Listed below are 10 crystals with the rock-salt structure together with their density of states near the Fermi level and product of resistivity and mean free path. Each value is the result of a WC calculation performed in FLEUR MaX-R8.1. All calculations were performed on structures that had been relaxed beforehand with PBEsol.

```
crystal  DOS within 0.2 eV of the Fermi level (states/eV per atom)  resistivity × mean free path (×10⁻¹⁶ Ω m²)
YAs                                                           0.12                                        56.1
ScAs                                                          0.14                                        37.8
ScSb                                                          0.18                                        37.6
TiSi                                                          0.30                                        35.0
TiC                                                           0.15                                        23.6
LaTe                                                          0.68                                        13.7
YSe                                                           0.49                                        10.5
YS                                                            0.44                                         9.7
NbC                                                           0.36                                         7.1
TaC                                                           0.32                                         7.0
```

The largest product of resistivity and mean free path in the table belongs to YAs (56.1 ×10⁻¹⁶ Ω m²), the smallest to TaC (7.0 ×10⁻¹⁶ Ω m²). There is a general tendency for the density of states near the Fermi level to be lower in crystals with a larger product of resistivity and mean free path.

The tendency does not hold for LaTe and TaC: with 13.7 ×10⁻¹⁶ Ω m² the product of resistivity and mean free path of LaTe is larger than the 7.0 ×10⁻¹⁶ Ω m² of TaC, while the density of states near the Fermi level of LaTe, 0.68 states/eV per atom, is higher than that of TaC, 0.32 states/eV per atom. The mean product of resistivity and mean free path is 12.6 ×10⁻¹⁶ Ω m² for the 3 crystals that contain carbon and 28.6 ×10⁻¹⁶ Ω m² for all other crystals in the table.